### The effective electron mass and minimum direct gap of crystals of space group C2/m

For 11 crystals of space group C2/m we list here the effective electron mass and minimum direct gap, which were obtained from calculations with LDA, carried out in SIESTA 5.4.2. The crystal structures used here had been relaxed beforehand with PBE. The mean atomic mass in the table is not a result of the calculations but follows directly from the chemical formula.

```
crystal    electron mass (mₑ)  mean atomic mass (u)  minimum direct gap (eV)
Sc3Al2N5                 0.32                  25.9                     1.34
Sc4AlInN6                0.45                  33.8                     1.05
Sc3Ga2N5                 0.39                  34.4                     1.28
Sc4GaInN6                0.47                  37.4                     0.95
AlInO3                   0.28                  38.0                     2.24
Sc3In2N5                 0.50                  43.5                     1.31
CaZn2SnO4                0.28                  44.2                     1.37
GaInO3                   0.19                  46.5                     1.22
ScInN2                   0.16                  46.9                     1.18
KZr2BiO6                 1.23                  52.7                     3.06
Zn2CdSnO4                0.42                  53.2                     1.15
```

Among these crystals the effective electron mass is largest for KZr2BiO6, at 1.23 mₑ, and smallest for ScInN2, at 0.16 mₑ. If one sets the mean atomic mass against the effective electron mass, no consistent pattern emerges for these crystals.

A calculation of this kind cannot decide whether a crystal can be made, and some of the crystals here exist only on paper.